Minimum direct gaps for a set of crystals that contain carbon

Listed below are the calculated minimum direct gaps of 9 crystals that contain carbon. The calculations were done with HSE03 in the unnamed code. We did not relax the structures again. They had already been relaxed with r2SCAN. Unlike the other columns, the mean atomic mass does not come from the calculations but simply from the formula.

| crystal | structure | minimum direct gap (eV) | mean atomic mass (u) |
|---|---|---|---|
| CsCN | Amm2 | 6.50 | 53.0 |
| SiC2 | P3m1 | 3.95 | 17.4 |
| TiSi5C6 | P3m1 | 2.10 | 21.7 |
| HfSi5C6 | P3m1 | 1.87 | 32.6 |
| SnC | wurtzite | 1.58 | 65.4 |
| ZrSi5C6 | P3m1 | 1.51 | 25.3 |
| SnC | P3m1 | 1.46 | 65.4 |
| SnC | P6_3mc | 1.45 | 65.4 |
| SnC | zinc blende | 1.38 | 65.4 |

In most cases, a higher mean atomic mass goes together with a smaller minimum direct gap. The trend does not hold for CsCN and TiSi5C6. Although CsCN has the higher mean atomic mass of the two (53.0 u against 21.7 u), its minimum direct gap is larger than that of TiSi5C6 (6.50 eV against 2.10 eV). The series TiSi5C6 2.10 eV, ZrSi5C6 1.51 eV, HfSi5C6 1.87 eV differs in a single element, taken from successive rows of one group, yet the minimum direct gap shows no steady trend along it.